Band gaps of crystals of space group R-3c

This table covers band gaps for 9 crystals of space group R-3c. The numbers come from calculations. They were run in CP2K with PBE+D3(BJ). A separate method was used for the structures. They were relaxed with PBEsol first. The atomic mass values are not results of the calculations. They follow from the composition in the formula.

```
crystal	mean atomic mass (u)	band gap (eV)
MgCO3	16.86	5.03
CaCO3	20.02	5.10
ZnCO3	25.08	3.72
AlGaO3	28.94	3.12
CdCO3	34.48	2.90
Ga2O3	37.49	2.68
AlGaS3	38.58	1.28
In2S3	65.16	0.51
AlGaSe3	66.72	0.00
```

CaCO3 has the largest band gap in the table, at 5.10 eV. AlGaSe3 has the smallest, at 0.00 eV. A larger band gap mostly goes with a lower mean atomic mass. The link is not strict.

CaCO3 and MgCO3 break this trend. CaCO3 has the larger band gap of the two, 5.10 eV against 5.03 eV. Yet its mean atomic mass is higher: 20.02 u against 16.86 u. Consider AlGaO3 3.12 eV, AlGaS3 1.28 eV, AlGaSe3 0.00 eV. One element is replaced by the next in its group. The band gap goes down each time.